In the following table I have gathered the formation energy, minimum direct gap, density and mean nearest-neighbour distance of 11 crystals of space group P4/mmm that contain oxygen, which were obtained from vdW-DF-cx calculations carried out in SIESTA 5.4.2.

```
crystal     formation energy (eV/atom)  minimum direct gap (eV)  density (g/cm³)  mean nearest-neighbour distance (Å)
BaSrHf2O6                        -3.65                    3.857            7.930                                2.233
ScAlBi2O6                        -2.39                    1.147            8.183                                2.068
KLaSn2O6                         -2.36                    1.318            6.132                                2.210
Ba2TiPbO6                        -2.66                    0.880            7.249                                2.189
SrZr2PbO6                        -3.13                    3.048            6.663                                2.241
SrCaHf2O6                        -3.55                    3.726            6.987                                2.220
SrCaSn2O6                        -2.26                    0.949            5.620                                2.210
Ba2ZrPbO6                        -2.76                    1.428            7.220                                2.276
SrTi2PbO6                        -3.06                    2.039            6.690                                2.118
Ba3ZrSn2O9                       -2.91                    1.353            6.726                                2.255
Ba2HfPbO6                        -2.79                    1.282            8.244                                2.264
```

In this table, the density and the formation energy do not seem to be related in any clear way. Of all the crystals in the table, Ba2HfPbO6 has the highest density at 8.244 g/cm³, while SrCaSn2O6 has the lowest density at 5.620 g/cm³.

This type of calculation does not reveal whether each of these crystals can be made, and some of them have only been proposed on paper.